**Computed maximum gap near the Fermi level and distance to the site's neighbours for point defects in crystals that contain oxygen**

For 15 point defects in crystals that contain oxygen we calculated the maximum gap near the Fermi level and distance to the site's neighbours with PBEsol, using Quantum ESPRESSO 7.5. The results are collected in the table below.

```
crystal    crystal structure                                          defect  max. gap near the Fermi level (eV)  mean distance to neighbours (Å)
BaPbO3                I4/mcm                                         16.7% F                               0.261                           2.3890
La2AlFeO6               C2/m                                         16.7% N                               0.374                           1.8820
WMoO6                   Cmcm                      Nb-doped, cell of 32 atoms                               0.507                           1.9306
MgTiO3                   R-3                                         16.7% P                               0.882                           2.5537
SrTi2PbO6               Pmm2                                         8.33% N                               1.205                           2.0099
In2Si2O7                C2/m                                         14.3% N                               1.306                           1.6787
Si3GeO8                 P2/m                                         6.25% P                               1.376                           2.3047
MgO2                    R-3m                      Sc-doped, cell of 24 atoms                               1.512                           2.1016
HfSnO4                  Cmmm  6.25% F, +3% biaxial strain in the (001) plane                               2.009                           2.2422
SrTiO3                I4/mcm                      Sn-doped, cell of 40 atoms                               2.052                           2.0315
ZrSO                   P2_13                      Cl-doped, cell of 24 atoms                               2.391                           2.9080
GeO2                P4_12_12                                        12.5% Ga                               3.273                           1.8357
ZrO2                P4_2/mnm                                         6.25% F                               3.740                           2.2769
TiSiO4                 F-43m                                         6.25% F                               3.958                           1.8493
MgO                rock salt                      Na-doped, cell of 32 atoms                               4.654                           2.2220
```

- There is no clear connection here between distance to the site's neighbours and maximum gap near the Fermi level.
- Although the distance to the site's neighbours of HfSnO4 with 6.25% F (2.2422 Å) almost matches that of Na-doped MgO (2.2220 Å), the maximum gap near the Fermi level does not: 2.009 eV against 4.654 eV.
- The maximum gap near the Fermi level spans a range from 0.261 eV for BaPbO3 with 16.7% F up to 4.654 eV for Na-doped MgO.